**Computed minimum direct gap and lattice parameter a of crystals of space group I4mm that contain oxygen**

The following data cover 9 crystals of space group I4mm that contain oxygen. For each, the table gives the minimum direct gap and lattice parameter a, calculated with PBE in SIESTA.

| crystal | minimum direct gap (eV) | a (Å) |
|---|---|---|
| SrLaAlO4 | 3.3 | 3.8054 |
| SrLaGaO4 | 3.6 | 3.9043 |
| Sr3ZrHfO7 | 3.5 | 4.1512 |
| ZrHfPb3O7 | 2.0 | 4.1592 |
| SrLaInO4 | 3.3 | 4.1833 |
| TiWO5 | 0.6 | 5.1836 |
| HfWO5 | 1.5 | 5.3228 |
| ZrWO5 | 1.3 | 5.3557 |
| ZrTiPb2O6 | 2.6 | 5.7387 |

As a rule, crystals with a larger minimum direct gap have a smaller lattice parameter a, though the tendency is not strict. Compare ZrTiPb2O6 with TiWO5: the minimum direct gap of ZrTiPb2O6 is larger (2.6 eV against 0.6 eV), while its lattice parameter a is larger (5.7387 Å against 5.1836 Å). This runs against the tendency. The 3 crystals that contain tungsten have a mean minimum direct gap of 1.1 eV. For the others the mean is 3.0 eV. The minimum direct gap rises at every step along TiWO5 0.6 eV, ZrWO5 1.3 eV, HfWO5 1.5 eV. In this series one element is replaced by the next one down its group, and nothing else changes.